## Table of densities of states near the Fermi level for crystals that contain nickel

We look at 12 crystals that contain nickel in this table. The densities of states near the Fermi level were calculated with LDA, using GPAW 26.7.0. The geometry of each crystal was relaxed earlier, using PBEsol. The column for mean atomic mass needs no calculation. The formula gives it directly.

| crystal | mean atomic mass (u) | DOS within 0.2 eV of the Fermi level (states/eV per atom) |
|---|---|---|
| Hf2NiRu (P4/mmm) | 129.2 | 0.69 |
| NiAgRh6 (P-6m2) | 98.0 | 1.80 |
| Ni3PtGe4 (P4/mmm) | 82.7 | 0.54 |
| Al2NiCu2Ag3 (Amm2) | 70.4 | 0.34 |
| Ni3PtSi4 (P4/mmm) | 60.4 | 0.32 |
| VNi2PtSi4 (Pm) | 59.5 | 0.60 |
| TiNi2PtSi4 (Pm) | 59.1 | 0.45 |
| NaYNi4Si2 (P-6m2) | 50.4 | 0.59 |
| Ni3PdSi4 (Amm2) | 49.4 | 0.28 |
| Ni6Si2C (P-62m) | 46.7 | 0.29 |
| Al5Co2NiCu2 (P4mm) | 43.9 | 0.43 |
| Ni3Si5As (P3m1) | 43.5 | 0.24 |

NiAgRh6 has the highest density of states near the Fermi level in the table, at 1.80 states/eV per atom. Ni3Si5As has the lowest density of states near the Fermi level, at 0.24 states/eV per atom. In most cases a higher mean atomic mass goes with a higher density of states near the Fermi level. Compare Al2NiCu2Ag3 with NaYNi4Si2. The mean atomic mass is 70.4 u for Al2NiCu2Ag3 and 50.4 u for NaYNi4Si2. By the tendency, you would expect the opposite of what we find: the density of states near the Fermi level of Al2NiCu2Ag3 is lower, 0.34 states/eV per atom against 0.59 states/eV per atom. Ni3PtGe4 and VNi2PtSi4 are another exception. Ni3PtGe4 has the higher mean atomic mass (82.7 u against 59.5 u). Yet its density of states near the Fermi level is lower: 0.54 states/eV per atom against 0.60 states/eV per atom. Among the crystals that contain silicon, 7 in all, the mean density of states near the Fermi level is 0.40 states/eV per atom. Among the others it is 0.76 states/eV per atom.